### Table of density of states near the Fermi level and maximum atomic spin moment for point defects in crystals that contain antimony

The density of states near the Fermi level and maximum atomic spin moment given here for 7 point defects in crystals that contain antimony came from r2SCAN calculations run in the unnamed plane-wave code. Before these calculations, all structures were relaxed with PBEsol.

```
crystal	crystal structure	defect	DOS within 0.4 eV of the Fermi level (states/eV per atom)	max. spin moment of an atom (μB)
GdSb	rock salt	Pb-doped, cell of 32 atoms	0.19	7.041
Mn2NiAuSb2	R3m	Sb-on-Au antisite, cell of 24 atoms	0.32	4.089
MnCuSb	I-4m2	O interstitial, cell of 25 atoms	0.29	4.031
MnNi2Sb	Heusler	Sn-doped, cell of 32 atoms	0.49	3.819
In2Ni6BiSb	Pmm2	8.33% Mn	0.55	3.196
MnCoSb6	C2/m	Mn vacancy, cell of 31 atoms	0.35	2.905
Co3Ag3Sb2	P4mm	25% Sn	0.54	2.036
```

In2Ni6BiSb with 8.33% Mn came out with the highest density of states near the Fermi level (0.55 states/eV per atom), while Pb-doped GdSb had the lowest (0.19 states/eV per atom). In most pairs of crystals, the one with the higher density of states near the Fermi level had the smaller maximum atomic spin moment. An example that did not follow was the Sb-on-Au antisite in Mn2NiAuSb2 against the O interstitial in MnCuSb. The density of states near the Fermi level was 0.32 states/eV per atom for the Sb-on-Au antisite in Mn2NiAuSb2 and 0.29 states/eV per atom for the O interstitial in MnCuSb, yet the maximum atomic spin moment of the Sb-on-Au antisite in Mn2NiAuSb2 (4.089 μB) was larger than that of the O interstitial in MnCuSb (4.031 μB).